Volume per atom and shear modulus of crystals that contain arsenic

The table lists volume per atom and shear modulus for 12 crystals that contain arsenic, calculated with HSE06 in VASP.

| crystal | structure | volume per atom (Å³) | shear modulus (GPa) |
|---|---|---|---|
| NbRuAs | half-Heusler | 17.1 | 81.89 |
| LiMgAs | half-Heusler | 19.5 | 39.93 |
| Al4GaAs3P2 | I-4m2 | 21.8 | 48.26 |
| MgGeAsP | I2_12_12_1 | 23.2 | 32.69 |
| SrMg2AsP | P3m1 | 24.0 | 41.36 |
| Al4GaSb2As3 | I-4m2 | 25.2 | 39.67 |
| Mg2Ge2SbAs2P | C2 | 25.4 | 28.42 |
| Cd2Si2SbAs3 | C2 | 25.4 | 32.99 |
| In2CdSiAs4 | I-42m | 26.1 | 32.83 |
| CdSiSbAs | I2_12_12_1 | 27.0 | 30.37 |
| MgGeSbAs | I2_12_12_1 | 27.8 | 25.25 |
| Cd2Si2Sb3As | C2 | 28.5 | 28.76 |

The volume per atom and the shear modulus tend to move in opposite directions: a larger volume per atom usually comes with a lower shear modulus. The tendency does not hold for Al4GaSb2As3 and MgGeAsP. The volume per atom of Al4GaSb2As3 is larger, at 25.2 Å³ against 23.2 Å³, but its shear modulus is higher: 39.67 GPa against 32.69 GPa. For the 6 crystals that contain antimony, the mean shear modulus is 30.91 GPa. For all other crystals it is 46.16 GPa. The highest shear modulus in the table belongs to NbRuAs, at 81.89 GPa. At the other end is MgGeSbAs, with 25.25 GPa.